**Table of maximum atomic spin moments for crystals that contain vanadium**

The maximum atomic spin moments in this table were calculated for 9 crystals that contain vanadium with r2SCAN. The calculations were run in the unnamed code. Before these calculations, the structures were relaxed with PBEsol. The mean atomic mass is taken from the formula of each crystal, not from the calculations.

| crystal | max. spin moment of an atom (μB) | mean atomic mass (u) |
|---|---|---|
| Ba2VFeO6 (Pmm2) | 3.6 | 47.74 |
| Ba2VMnO6 (P4/mmm) | 3.0 | 47.65 |
| SrVBi2 (I4/mmm) | 2.7 | 139.13 |
| LiNbVO4 (P4_322) | 2.0 | 30.68 |
| Zr6Hf4VAlN12 (C2) | 1.7 | 62.80 |
| VInO3 (Pnma) | 1.5 | 42.75 |
| HfTiNbVO8 (Pmmm) | 1.3 | 41.52 |
| TiVO4 (Pc) | 0.8 | 27.13 |
| LiV2O5 (Pmmn) | 0.4 | 23.60 |

In general, the mean atomic mass tends to be higher where the maximum atomic spin moment is larger, though not in every case. Ba2VFeO6 goes against this trend. Its maximum atomic spin moment is larger than that of SrVBi2, 3.6 μB against 2.7 μB. Yet its mean atomic mass is lower, 47.74 u against 139.13 u. Among these crystals, Ba2VFeO6 has the largest maximum atomic spin moment, at 3.6 μB, and LiV2O5 the smallest, at 0.4 μB.